## Minimum optical phonon frequency, transverse speed of sound and mean nearest-neighbour distance in a set of crystals of three elements

The minimum optical phonon frequency, transverse speed of sound and mean nearest-neighbour distance shown for the following 15 crystals of three elements were obtained by calculation, with PET-OMat-S as the method and UPET as the code. The column for mean atomic mass needs no calculation, since the formula determines it.

<table>
<tr><th>crystal</th><th>structure</th><th>min. optical phonon at Γ (cm⁻¹)</th><th>mean atomic mass (u)</th><th>transverse speed of sound (km/s)</th><th>mean nearest-neighbour distance (Å)</th></tr>
<tr><td>TbLuTe2</td><td>R-3m</td><td>46.32</td><td>147.3</td><td>1.608</td><td>3.0372</td></tr>
<tr><td>Mg3Ag2Se4</td><td>P-43m</td><td>36.14</td><td>67.2</td><td>1.645</td><td>2.6633</td></tr>
<tr><td>GaSnTe2</td><td>P4/mmm</td><td>37.22</td><td>110.9</td><td>1.676</td><td>3.0944</td></tr>
<tr><td>VPtSi</td><td>half-Heusler</td><td>231.50</td><td>91.4</td><td>1.884</td><td>2.5215</td></tr>
<tr><td>CoCu5Pt</td><td>Cm</td><td>89.45</td><td>81.7</td><td>2.221</td><td>2.5320</td></tr>
<tr><td>TiV3Mo8</td><td>P-4m2</td><td>110.42</td><td>80.7</td><td>2.441</td><td>2.7308</td></tr>
<tr><td>TiWGe2</td><td>Pmm2</td><td>123.17</td><td>94.2</td><td>2.462</td><td>2.6786</td></tr>
<tr><td>MnZn5O6</td><td>P3m1</td><td>47.11</td><td>39.8</td><td>2.752</td><td>2.0115</td></tr>
<tr><td>AlNiCu</td><td>Pmmm</td><td>88.08</td><td>49.7</td><td>2.917</td><td>2.4059</td></tr>
<tr><td>Al2RhMo</td><td>P4/mmm</td><td>53.23</td><td>63.2</td><td>3.074</td><td>2.6627</td></tr>
<tr><td>Y2TiGe2</td><td>P4/mbm</td><td>76.33</td><td>74.2</td><td>3.083</td><td>2.7872</td></tr>
<tr><td>MnCoNi</td><td>P3m1</td><td>117.07</td><td>57.5</td><td>3.407</td><td>2.4314</td></tr>
<tr><td>TaNbAl6</td><td>C2/m</td><td>133.77</td><td>54.5</td><td>4.032</td><td>2.7283</td></tr>
<tr><td>TaNb5P6</td><td>Amm2</td><td>109.26</td><td>69.3</td><td>4.093</td><td>2.5496</td></tr>
<tr><td>SiGe5N8</td><td>F-43m</td><td>143.47</td><td>35.9</td><td>5.343</td><td>1.8979</td></tr>
</table>

In most cases, a crystal whose mean atomic mass is higher has a lower transverse speed of sound. The trend does not hold for TaNb5P6 and MnZn5O6. Although TaNb5P6 has a higher mean atomic mass (69.3 u versus 39.8 u), its transverse speed of sound is higher, at 4.093 km/s compared with 2.752 km/s. Of the crystals listed, 3 contain germanium. Their mean transverse speed of sound is 3.629 km/s, compared with 2.646 km/s for the others.